Calculated bulk modulus, elastic constant C44 and elastic constant C13 of crystals of three elements

Calculations with PET-MAD-S 1.6+D3(BJ) in UPET 0.3.1 were carried out for 13 crystals of three elements. The resulting bulk modulus, elastic constant C44 and elastic constant C13 are summarized in the table.

| crystal | structure | bulk modulus (GPa) | C44 (GPa) | C13 (GPa) |
|---|---|---|---|---|
| ZrHfSe4 | P-3m1 | 31.83 | 8 | 10.06 |
| Si3Sn3N8 | P-6 | 133.34 | 59 | 55.53 |
| Ge2SeS3 | P3m1 | 41.12 | 9 | 10.96 |
| Ca4CI4 | I4/mmm | 39.39 | 30 | 29.70 |
| GaInTe2 | R3m | 24.79 | 10 | 11.19 |
| YSc4N5 | I4/m | 185.94 | 156 | 78.58 |
| NaAgSe | P4/nmm | 40.52 | 12 | 32.41 |
| YInN2 | R3m | 121.28 | 26 | 79.88 |
| Y5AlP6 | P-6m2 | 69.01 | 25 | 26.46 |
| Cd3Hg2Te5 | R3m | 40.47 | 8 | 29.11 |
| BaSr3F8 | R-3m | 71.12 | 33 | 50.11 |
| ZnSiN2 | P3m1 | 191.32 | 83 | 89.47 |
| ZnSiN2 | R3m | 192.06 | 83 | 99.84 |

Values of the bulk modulus range from 24.79 GPa for GaInTe2 to 192.06 GPa for ZnSiN2 (R3m). A broad positive relation between bulk modulus and elastic constant C13 is seen: the crystals with a higher bulk modulus mostly show a higher elastic constant C13. One deviation is seen for Ge2SeS3 compared with Ca4CI4: the bulk modulus is higher for Ge2SeS3 (41.12 GPa) than for Ca4CI4 (39.39 GPa), whereas the elastic constant C13 of Ge2SeS3 (10.96 GPa) is lower than that of Ca4CI4 (29.70 GPa).